# Computed electron affinity and ionisation energy, films that contain phosphorus

For each of 12 films that contain phosphorus, the electron affinity and ionisation energy were calculated with PBEsol using VASP and are given in the table below. Structural relaxation was done separately, with PBE, prior to these calculations.

```
crystal            crystal structure    film  electron affinity (eV)  ionisation energy (eV)
Al2In3P5(11-20)                  R3m   4.1 Å                    3.73                    5.70
Al3AsP2(100)                   I-4m2   7.9 Å                    4.38                    5.57
Al2GaIn2P5(11-20)                R3m   8.0 Å                    4.13                    5.48
Al3B2P5(100)                    Imm2   5.4 Å                    5.24                    5.33
CuP2(001)                     P2_1/c  13.9 Å                    5.18                    5.31
AlBPN(11-20)                    P3m1   9.5 Å                    3.52                    5.07
ZnSiAsP(11-20)                   R3m   5.8 Å                    4.94                    5.02
Al2PN(11-20)                    P3m1  15.7 Å                    4.48                    4.94
Nb2AsP(010)                     Imm2   3.4 Å                    4.85                    4.92
TaNbAsP(010)                    Imm2   3.4 Å                    4.82                    4.92
Ta2AsP(010)                     Imm2   3.4 Å                    4.82                    4.87
In3SbP2(100)                   I-4m2   8.8 Å                    4.14                    4.74
```

For these crystals, the electron affinity is not a useful indicator of the ionisation energy.